For 20 single layers, I calculated the electron affinity and band gap with PBE in VASP. The results are in the table below. For the structures themselves, I relied on an earlier relaxation with PBEsol.

```
crystal        electron affinity (eV)  band gap (eV)
CdGeBr2Cl4                      5.051          2.269
IrBr3                           3.817          1.837
CdGeCl6                         4.941          2.732
GeSnSb4Te8                      4.109          0.497
Zr3SeS5                         5.237          0.950
AsP                             3.901          0.580
AlBr3                           2.901          4.105
W2MoSe6                         3.528          1.615
GeP                             3.940          1.658
W2MoTe6                         3.561          1.176
SnS2                            5.127          1.611
GeSnSb4Te4Se4                   4.634          0.188
W2MoS6                          3.879          1.859
GaS                             3.703          2.584
W2MoO6                          5.166          1.240
ZnTeO4                          5.996          2.083
SiP                             3.904          1.853
CrPS4                           4.959          0.706
NaNbCl6                         5.295          2.378
MnBr2                           4.422          1.404
```

The largest electron affinity belongs to ZnTeO4 (5.996 eV), and the smallest electron affinity to AlBr3 (2.901 eV). I see no clear relation between the band gap and the electron affinity in this table.